### Calculated maximum atomic spin moment and surface energy for films that contain chromium

The table below lists the maximum atomic spin moment and surface energy of 15 films that contain chromium, all calculated with PBEsol in VASP.

\begin{tabular}{lrrrr}
\hline
crystal & crystal structure & film & max. spin moment of an atom (μB) & surface energy (J/m²) \\
\hline
CrFe4(100) & C2/m & 11.4 Å & 2.5 & 3.018 \\
CrSn2(0001) & P6\_222 & 9.9 Å & 3.4 & 0.593 \\
CrAgTeSe(11-20) & R3m & 4.3 Å & 3.1 & 0.279 \\
CrB(001) & Cmcm & 7.2 Å & 1.4 & 4.332 \\
YCrO3(100) & Pnma & 11.1 Å & 2.7 & 1.589 \\
BaCr2As2(101) & I4/mmm & 11.4 Å & 3.1 & 1.101 \\
Nb2CrFe(110) & P4/mmm & 8.6 Å & 1.2 & 2.710 \\
VCr2O6(001) & P4\_2/mnm & 4.3 Å & 2.1 & 2.044 \\
Ti2CrN3(001) & Immm & 13.1 Å & 2.1 & 2.793 \\
NaCrSe2(11-20) & R-3m & 5.6 Å & 3.1 & 0.766 \\
LiCrPBr(11-20) & P3m1 & 5.3 Å & 3.2 & 0.761 \\
CrAl2FeGe2(001) & P-4m2 & 5.7 Å & 2.1 & 1.483 \\
CrN(110) & rock salt & 4.3 Å & 2.2 & 2.266 \\
Cr3S4(001) & C2/m & 15.5 Å & 3.0 & 1.549 \\
TaCrO4(010) & Cmmm & 9.8 Å & 2.8 & 0.694 \\
\hline
\end{tabular}

The largest maximum atomic spin moment in the table belongs to CrSn2(0001) (3.4 μB), and the smallest to Nb2CrFe(110) (1.2 μB). Where the maximum atomic spin moment is larger, the surface energy is mostly lower, though not in every case. CrFe4(100) goes against this: its maximum atomic spin moment is larger than that of VCr2O6(001) (2.5 μB against 2.1 μB), yet its surface energy is higher (3.018 J/m² against 2.044 J/m²).